# Table of band gap and formation energy, crystals of space group C2 that contain germanium

Below are 10 crystals of space group C2 that contain germanium with their band gap and formation energy. Each value was computed in GPAW 26.7.0 at the PBE level.

```
crystal     band gap (eV)  formation energy (eV/atom)
GeSe4C                0.0                        0.28
GaIn10Ge              0.0                        0.06
Co4SiGe7              0.0                       −0.18
Ta3SiGe5              0.0                       −0.26
Ta3Si4Ge2             0.0                       −0.37
Ta3Si5Ge              0.0                       −0.42
TiVSi3Ge              0.0                       −0.43
ZrHfSi2Ge2            0.0                       −0.51
Ge2SnO6               2.5                       −1.50
CdSi2GeO7             2.8                       −2.04
```

In most cases, where the band gap is larger, the formation energy is lower. Top of the range in formation energy: GeSe4C, 0.28 eV/atom. Bottom: CdSi2GeO7, −2.04 eV/atom.

Band gaps from PBE tend to be smaller than measured band gaps.